# The change in volume per atom, density of states near the Fermi level and maximum atomic spin moment of point defects in crystals that contain aluminium

For 9 point defects in crystals that contain aluminium, we calculated the change in volume per atom, density of states near the Fermi level and maximum atomic spin moment with PBEsol in VASP, and the results are listed in the table.

| crystal | crystal structure | defect | change in volume (%) | DOS within 0.4 eV of the Fermi level (states/eV per atom) | max. spin moment of an atom (μB) |
|---|---|---|---|---|---|
| MnAl4Ni3 | P4/mmm | 25% Ge | 1.24 | 0.5 | 2.01 |
| AlCo | R-3m | Ga-doped, cell of 32 atoms | 1.24 | 0.9 | 0.65 |
| AlRu | CsCl type | 25% Gd | 15.35 | 0.5 | 6.84 |
| AlFe2B2 | Cmmm | 10% N | 1.81 | 0.5 | 1.11 |
| AlNi6Cu | P4/mmm | Zn-doped, cell of 32 atoms | 0.41 | 1.1 | 0.42 |
| Ti2Al3Co | P4mm | 8.33% Zn | -0.37 | 0.8 | 0.35 |
| Al2CoRh | P4/mmm | 25% Pd | 0.99 | 0.4 | 0.45 |
| Mn3AlN | Pm-3m | 25% C | 0.60 | 0.8 | 1.05 |
| AlNi | CsCl type | 12.5% Cr | 1.17 | 0.4 | 0.77 |

The largest maximum atomic spin moment in the table belongs to AlRu with 25% Gd, at 6.84 μB, and the smallest to Ti2Al3Co with 8.33% Zn, at 0.35 μB. You will see that change in volume per atom and maximum atomic spin moment tend to rise together: where the change in volume per atom is larger, the maximum atomic spin moment is mostly larger as well. Ga-doped AlCo and Mn3AlN with 25% C run against this: Ga-doped AlCo has the larger change in volume per atom (1.24 % against 0.60 %), yet its maximum atomic spin moment is smaller (0.65 μB against 1.05 μB).